**Crystals with the zinc-blende structure with their calculated lattice parameter a and elastic constant C12**

This table gives calculated lattice parameter a and elastic constant C12 for 10 crystals with the zinc-blende structure. The method is SevenNet-l3i5, and the calculations were done in SevenNet.

| crystal | a (Å) | C12 (GPa) |
|---|---|---|
| SiC | 4.380 | 147 |
| HfC | 5.043 | 138 |
| ZnO | 4.628 | 123 |
| TaGe | 5.838 | 109 |
| SnC | 5.089 | 103 |
| ZnS | 5.450 | 58 |
| GaP | 5.505 | 55 |
| CdS | 5.940 | 47 |
| GaAs | 5.753 | 46 |
| InSb | 6.645 | 32 |

Where the elastic constant C12 is higher, the lattice parameter a is mostly smaller. TaGe and ZnS go against this. Although TaGe has the higher elastic constant C12 of the two (109 GPa and 58 GPa), its lattice parameter a of 5.838 Å is larger than the 5.450 Å of ZnS.

Of the crystals listed, 3 contain carbon. Their mean elastic constant C12 is 129 GPa, while the remaining crystals average 67 GPa. Among these crystals, SiC has the highest elastic constant C12 (147 GPa) and InSb the lowest elastic constant C12 (32 GPa).